# The maximum atomic spin moment and mean nearest-neighbour distance of films with (001) faces

For 10 films with (001) faces we compute the maximum atomic spin moment and mean nearest-neighbour distance with LDA, using SIESTA 5.4.2, and collect the results in the table below.

| crystal | crystal structure | film | max. spin moment of an atom (μB) | mean nearest-neighbour distance (Å) |
|---|---|---|---|---|
| VO2(001) | P4_2/mnm | 4.2 Å | 0.7 | 1.793 |
| Co3Se4(001) | C2/m | 10.6 Å | 0.0 | 2.277 |
| CoAg(001) | – | 8 Å, Co at the surface | 1.9 | 2.589 |
| Fe4Co(001) | I4/mmm | 7.0 Å | 2.9 | 2.380 |
| CrGeTe2(001) | Pnnm | 4.0 Å | 3.8 | 2.712 |
| Mg2TiAl3Cu2(001) | – | 14 Å, Ti at the surface | 1.0 | 2.526 |
| Hf3V2O10(001) | – | 8 Å, V at the surface | 0.9 | 1.891 |
| Sr2CrO4(001) | I4/mmm | 6.3 Å | 1.5 | 2.088 |
| NiCu2Ag(001) | – | 9 Å, Ni at the surface | 0.0 | 2.445 |
| HfTiZn(001) | – | 11 Å, Hf at the surface | 0.0 | 2.721 |

The data reveal no systematic link between the mean nearest-neighbour distance and the maximum atomic spin moment. For CrGeTe2(001) the mean nearest-neighbour distance is 2.712 Å, for HfTiZn(001) it is 2.721 Å, almost the same. The maximum atomic spin moment, in contrast, differs clearly: 3.8 μB and 0.0 μB.